## Data set of crystals that contain silicon: minimum direct gap, Poisson's ratio, longitudinal speed of sound and bulk modulus

For 13 crystals that contain silicon we calculated the minimum direct gap, Poisson's ratio, longitudinal speed of sound and bulk modulus with PBE, using the unnamed code, and collected the results in the table below.

```
crystal                minimum direct gap (eV)  Poisson's ratio  longitudinal speed of sound (km/s)  bulk modulus (GPa)
Si3N4 (Fd-3m)                              3.4             0.17                               12.58              293.59
ZrSi3O8 (P2/m)                             1.3             0.24                                9.95              247.36
Si2N2O (Cmc2_1)                            4.9             0.21                                9.69              131.19
Si3SnO8 (Immm)                             3.3             0.25                                9.19              232.37
Mg2TiSiO6 (R3)                             3.5             0.27                                8.94              173.47
HfSi3O8 (P2/m)                             1.8             0.24                                8.86              252.22
FeSi (P2_13)                               0.2             0.24                                7.99              218.18
TiNiSi (half-Heusler)                      1.3             0.25                                7.39              157.44
Zn4SiGe3N8 (P1)                            1.8             0.28                                6.94              153.68
Si9Ge5 (R3m)                               0.8             0.21                                6.76               78.31
HfSiO4 (F-43m)                             4.8             0.40                                6.52              106.43
Si2GeSnO8 (C2)                             3.3             0.02                                3.82               16.28
MgAu2SiS4 (Pmn2_1)                         1.9             0.25                                2.09               12.34
```

Sorting by minimum direct gap does not put the crystals in any recognisable order of longitudinal speed of sound.